## Crystals of space group P4mm: calculated band gap and effective hole mass

We calculated the band gap and effective hole mass of 7 crystals of space group P4mm with PBE as implemented in FLEUR MaX-R8.1, and the table that follows reports the values obtained. As a preliminary step, the crystal structures had been relaxed with PBEsol, and these structures were then used unchanged. No calculation was needed for the mean atomic mass, which is obtained directly from the chemical formula.

```
crystal    band gap (eV)  hole mass (mₑ)  mean atomic mass (u)
Sr2H2BrCl          3.837            0.82                    49
Y2ScInN4           0.418            0.38                    49
Y2ScGaN4           0.366            0.37                    44
ZrSnO3             1.363            0.51                    52
TiSnO3             0.947            0.48                    43
K2Ag2TeSe          0.628            0.32                    83
YSc2InN4           0.401            0.40                    44
```

- The calculated effective hole mass reaches its largest value for Sr2H2BrCl, namely 0.82 mₑ, and its smallest for K2Ag2TeSe, namely 0.32 mₑ.
- Crystals with a larger band gap tend to have a larger effective hole mass as well, although the trend is not strict.
- An exception to the trend appears when K2Ag2TeSe is compared with YSc2InN4. The band gap of K2Ag2TeSe, 0.628 eV, is larger than that of YSc2InN4, 0.401 eV, and still its effective hole mass is smaller, 0.32 mₑ against 0.40 mₑ.
- Splitting the table into the 3 crystals that contain yttrium and the rest, we obtain mean effective hole mass values of 0.38 mₑ and 0.53 mₑ, respectively.